**Minimum direct gap and volume per atom across crystals that contain indium**

For 9 crystals that contain indium, minimum direct gap and volume per atom were calculated with HSE06, using the unnamed code. The results are tabulated below.

| crystal | minimum direct gap (eV) | volume per atom (Å³) |
|---|---|---|
| Ga2In2Sb3As (Pmm2) | 0.2 | 30.3 |
| InTe (I4/mcm) | 0.4 | 33.0 |
| CaInAgSe3 (Cm) | 1.3 | 30.7 |
| InCu2BSe4 (I-4) | 1.8 | 20.8 |
| GaInAg2S4 (I-4) | 1.9 | 23.3 |
| InAuO2 (P6_3/mmc) | 2.5 | 14.7 |
| In2O3 (R-3c) | 2.8 | 12.7 |
| ScInO3 (Pmn2_1) | 4.1 | 11.1 |
| ScGa2InO6 (Imm2) | 4.2 | 11.3 |

InTe has the largest volume per atom, 33.0 Å³. ScInO3 has the smallest, 11.1 Å³. The table shows volume per atom falling as minimum direct gap rises. Crystals with a larger minimum direct gap mostly have a smaller volume per atom. InTe and Ga2In2Sb3As break the pattern. Minimum direct gap: 0.4 eV for InTe, 0.2 eV for Ga2In2Sb3As. Volume per atom: 33.0 Å³ for InTe, 30.3 Å³ for Ga2In2Sb3As, so the volume per atom of InTe is larger. Mean volume per atom: 12.4 Å³ for the 4 crystals that contain oxygen, 27.6 Å³ for the rest.